Formation energy and volume per atom for a set of crystals of space group Pm

For 16 crystals of space group Pm, we calculated the formation energy and volume per atom with PET-OMat-S+D3(BJ), using UPET. The results are collected in the table below.

| crystal | formation energy (eV/atom) | volume per atom (Å³) |
|---|---|---|
| Al2InBSb4 | 0.162 | 27.306 |
| Bi5As3Te6 | -0.052 | 30.526 |
| AlIn3SbAsP2 | -0.148 | 26.989 |
| GaSb3Te4Se2 | -0.187 | 28.091 |
| Sb5As3Se12 | -0.194 | 25.602 |
| InSb3Te5Se | -0.194 | 30.237 |
| Sb2TeSeS | -0.249 | 27.076 |
| ZnCdCu4Si2Se8 | -0.339 | 21.471 |
| AlGa3In4N8 | -0.381 | 13.405 |
| AlGaIn2Te2Se2 | -0.386 | 29.611 |
| Al4Ga3InAs2P6 | -0.421 | 21.459 |
| GaIn3Se4 | -0.495 | 28.006 |
| Sc2BiSbTe6 | -0.688 | 30.253 |
| ZrHfSn2S8 | -1.090 | 22.259 |
| Sc2Al3B3N8 | -1.194 | 9.435 |
| Mg4Pb2I11Br | -1.238 | 35.255 |

Mg4Pb2I11Br has the largest volume per atom in the table, 35.255 Å³, and Sc2Al3B3N8 the smallest, 9.435 Å³. The formation energy does not follow the volume per atom in any clear way in this set.